## Computed ionisation energy and minimum direct gap for films that contain oxygen

This table brings together 10 films that contain oxygen and their ionisation energy and minimum direct gap. The numbers come from HSE06@PBE calculations run in GPAW. The structures used here come from an earlier relaxation with PBE.

| crystal | crystal structure | film | ionisation energy (eV) | minimum direct gap (eV) |
|---|---|---|---|---|
| KSClO3(001) | – | 7 Å, S at the surface | 6.86 | 3.590 |
| MgSn2O3(010) | P2_1/m | 6.0 Å | 5.26 | 2.656 |
| HfAl2CdO6(11-20) | P-3m1 | 5.1 Å | 6.96 | 4.024 |
| Li6TeO6(10-11) | R-3 | 15.0 Å | 6.27 | 4.360 |
| LuTaO4(010) | C2/c | 5.4 Å | 8.43 | 5.652 |
| MgWO4(001) | P2/c | 10.0 Å | 8.93 | 5.488 |
| Li2PdO2(010) | Immm | 3.8 Å | 5.16 | 3.178 |
| AlPO4(001) | P2_1 | 13.5 Å | 9.23 | 6.384 |
| MgZn3Cd2O6(10-10) | – | 10 Å, Cd at the surface | 7.17 | 2.610 |
| CdSO4(100) | Pmn2_1 | 13.1 Å | 9.00 | 4.946 |

Of all the crystals in the table, AlPO4(001) has the largest minimum direct gap at 6.384 eV, while MgZn3Cd2O6(10-10) has the smallest minimum direct gap at 2.610 eV. A larger minimum direct gap mostly goes with a higher ionisation energy here, although the trend is not strict. Not every crystal fits, though. Li6TeO6(10-11) has a larger minimum direct gap than MgZn3Cd2O6(10-10) (4.360 eV against 2.610 eV), yet a lower ionisation energy (6.27 eV against 7.17 eV). MgSn2O3(010) and MgZn3Cd2O6(10-10) have nearly the same minimum direct gap (2.656 eV and 2.610 eV), but their ionisation energy differs clearly (5.26 eV against 7.17 eV).